**Calculated density of states near the Fermi level and mean nearest-neighbour distance of elemental crystals**

The table lists the density of states near the Fermi level and mean nearest-neighbour distance of 13 elemental crystals, as calculated with LDA in Quantum ESPRESSO.

```json
[
  {"crystal": "La", "structure": "fcc", "DOS within 0.2 eV of the Fermi level (states/eV per atom)": 1.703, "mean nearest-neighbour distance (Å)": 3.579},
  {"crystal": "Y", "structure": "fcc", "DOS within 0.2 eV of the Fermi level (states/eV per atom)": 1.367, "mean nearest-neighbour distance (Å)": 3.467},
  {"crystal": "Pb", "structure": "hcp", "DOS within 0.2 eV of the Fermi level (states/eV per atom)": 0.531, "mean nearest-neighbour distance (Å)": 3.400},
  {"crystal": "Sb", "structure": "fcc", "DOS within 0.2 eV of the Fermi level (states/eV per atom)": 0.686, "mean nearest-neighbour distance (Å)": 3.314},
  {"crystal": "Zr", "structure": "fcc", "DOS within 0.2 eV of the Fermi level (states/eV per atom)": 1.366, "mean nearest-neighbour distance (Å)": 3.125},
  {"crystal": "Sb", "structure": "I4_1/amd", "DOS within 0.2 eV of the Fermi level (states/eV per atom)": 0.525, "mean nearest-neighbour distance (Å)": 3.065},
  {"crystal": "Ta", "structure": "fcc", "DOS within 0.2 eV of the Fermi level (states/eV per atom)": 1.193, "mean nearest-neighbour distance (Å)": 2.927},
  {"crystal": "Al", "structure": "fcc", "DOS within 0.2 eV of the Fermi level (states/eV per atom)": 0.385, "mean nearest-neighbour distance (Å)": 2.818},
  {"crystal": "Ti", "structure": "hcp", "DOS within 0.2 eV of the Fermi level (states/eV per atom)": 1.059, "mean nearest-neighbour distance (Å)": 2.805},
  {"crystal": "Al", "structure": "bcc", "DOS within 0.2 eV of the Fermi level (states/eV per atom)": 0.418, "mean nearest-neighbour distance (Å)": 2.764},
  {"crystal": "Ag", "structure": "bcc", "DOS within 0.2 eV of the Fermi level (states/eV per atom)": 0.271, "mean nearest-neighbour distance (Å)": 2.758},
  {"crystal": "Ir", "structure": "fcc", "DOS within 0.2 eV of the Fermi level (states/eV per atom)": 0.882, "mean nearest-neighbour distance (Å)": 2.696},
  {"crystal": "Si", "structure": "I4_1/amd", "DOS within 0.2 eV of the Fermi level (states/eV per atom)": 0.355, "mean nearest-neighbour distance (Å)": 2.462}
]
```

The density of states near the Fermi level is highest for La and lowest for Ag, with values of 1.703 states/eV per atom and 0.271 states/eV per atom respectively. In general, the mean nearest-neighbour distance is larger where the density of states near the Fermi level is higher. Not all crystals follow this pattern. For Ta, the density of states near the Fermi level is 1.193 states/eV per atom and thus higher than the 0.531 states/eV per atom of Pb, while the mean nearest-neighbour distance of Ta (2.927 Å) is smaller than that of Pb (3.400 Å).